# Point defects in crystals that contain selenium: maximum atomic spin moment and maximum gap near the Fermi level

We calculated the maximum atomic spin moment and maximum gap near the Fermi level of 9 point defects in crystals that contain selenium. The method was HSE06, and the program was VASP. Before these calculations, all structures had been relaxed with r2SCAN+rVV10.

| crystal | crystal structure | defect | max. spin moment of an atom (μB) | max. gap near the Fermi level (eV) |
|---|---|---|---|---|
| W2Mo2TeSe7 | Cm | Mo-on-Se antisite (site 1 of 7), cell of 24 atoms | 2.1 | 0.945 |
| HfSe2 | CdI2 type | Mo-doped, cell of 27 atoms | 2.1 | 0.924 |
| WMo3Se8 | Pmm2 | Mo-on-Se antisite (site 4 of 4), cell of 24 atoms | 2.2 | 0.923 |
| WMo2Te4Se2 | P-6m2 | H interstitial, cell of 37 atoms | 0.5 | 0.705 |
| WSeS | P-6m2 | W-on-S antisite, cell of 24 atoms | 1.8 | 0.702 |
| InSe | P-6m2 | 6.25% Fe | 3.3 | 0.615 |
| WMoSe4 | P-6m2 | Ga-doped, cell of 24 atoms | 0.1 | 0.524 |
| BiSb3Se6 | R3m | Si-doped, cell of 30 atoms | 0.2 | 0.344 |
| Mo2Te3Se | P3m1 | Te vacancy (site 3 of 3), cell of 23 atoms | 0.0 | 0.320 |

- There is a tendency for maximum gap near the Fermi level and maximum atomic spin moment to move in the same direction. Crystals with a larger maximum gap near the Fermi level mostly show a larger maximum atomic spin moment.
- The trend does not hold for the Mo-on-Se antisite in W2Mo2TeSe7 and InSe with 6.25% Fe. The Mo-on-Se antisite in W2Mo2TeSe7 has a larger maximum gap near the Fermi level than InSe with 6.25% Fe (0.945 eV and 0.615 eV). Its maximum atomic spin moment of 2.1 μB is still smaller than the 3.3 μB of InSe with 6.25% Fe.
- Of all crystals listed, the Mo-on-Se antisite in W2Mo2TeSe7 has the largest maximum gap near the Fermi level (0.945 eV). The Te vacancy in Mo2Te3Se has the smallest maximum gap near the Fermi level (0.320 eV).